Here are 16 crystals that contain ruthenium with their formation energy and volume per atom. None of these numbers were measured. They come from PBE calculations run in VASP 6.6.1. The mean atomic mass is simply worked out from the chemical formula, not from the calculations.

| crystal | mean atomic mass (u) | formation energy (eV/atom) | volume per atom (Å³) |
|---|---|---|---|
| CaRuTeO2 (P4/mmm) | 60 | -0.85 | 18.2 |
| Zr4Pt3RuSi4 (Pm) | 97 | -1.11 | 16.5 |
| Lu3V8GaRu3 (Pm-3m) | 87 | 0.16 | 16.4 |
| Lu2Ru3Si5 (Ibam) | 79 | -0.81 | 16.0 |
| AgRu (WC type) | 104 | 0.59 | 15.6 |
| NiRu3Ge6 (P-4c2) | 80 | -0.22 | 15.4 |
| Ba2RuSnO6 (C2/m) | 59 | -1.87 | 14.3 |
| PdRuSi2 (P2_1/m) | 66 | -0.60 | 14.3 |
| BaCaRuO4 (I4mm) | 49 | -2.02 | 14.2 |
| Ru11Mo (R32) | 101 | -0.01 | 13.9 |
| IrRu11 (Pmm2) | 109 | -0.02 | 13.8 |
| CoNiRuSi6 (P3m1) | 43 | -0.38 | 13.8 |
| Sr2RuSnO6 (Fm-3m) | 49 | -1.93 | 13.2 |
| RuWO5 (Amm2) | 52 | -1.58 | 13.2 |
| NiRuSiGe (P2_1) | 65 | -0.42 | 13.1 |
| La2TiRuO6 (R-3) | 52 | -2.78 | 12.5 |

In most cases, the crystal with the higher formation energy also has the higher mean atomic mass. The tendency does not hold for CoNiRuSi6 and Zr4Pt3RuSi4. With -0.38 eV/atom against -1.11 eV/atom, CoNiRuSi6 has the higher formation energy, but with 43 u against 97 u, its mean atomic mass is lower. AgRu has the highest formation energy in the table, at 0.59 eV/atom. La2TiRuO6 has the lowest, at -2.78 eV/atom. 6 crystals in the table contain oxygen. Their mean formation energy is -1.84 eV/atom. For the rest, it is -0.28 eV/atom. Whether all of these crystals can be made is a separate question. These calculations do not answer it. Some of the crystals are known only on paper.